Calculated band gap and surface energy of films with (001) faces

This table covers 12 films with (001) faces. For each crystal it gives the band gap and surface energy. The values come from calculations with r2SCAN+D3(BJ)-ATM, run in the unnamed plane-wave code.

| crystal | crystal structure | film | band gap (eV) | surface energy (J/m²) |
|---|---|---|---|---|
| ScN(001) | rock salt | 15.8 Å | 0.313 | 1.58 |
| SiO2(001) | P4_2/mnm | 5.4 Å | 5.197 | 1.21 |
| HfN(001) | rock salt | 4.5 Å | 0.000 | 1.86 |
| ScVO4(001) | I4_1/a | 7.9 Å | 2.765 | 0.86 |
| TaAlO4(001) | C2/m | 18.4 Å | 4.349 | 1.06 |
| RuSi(001) | P2_13 | 16.6 Å | 0.000 | 2.55 |
| ThGeO4(001) | I4_1/a | 8.6 Å | 4.533 | 1.21 |
| LaScO3(001) | Pnma | 11.3 Å | 4.128 | 1.47 |
| BeAu(001) | P2_13 | 11.6 Å | 0.000 | 1.36 |
| LaBiO4(001) | C2/c | 10.3 Å | 1.121 | 1.17 |
| HfTiN2(001) | Pmmn | 10.5 Å | 0.000 | 2.78 |
| Mg4VO5(001) | I4/m | 6.4 Å | 0.374 | 1.34 |

Where the band gap is larger, the surface energy is usually lower. SiO2(001) and ScVO4(001) go against this tendency. The band gap of SiO2(001) is larger, at 5.197 eV against 2.765 eV. Yet its surface energy is higher, at 1.21 J/m² against 0.86 J/m². 7 crystals in the table contain oxygen. Their mean surface energy is 1.19 J/m². The mean for the other crystals is 2.03 J/m².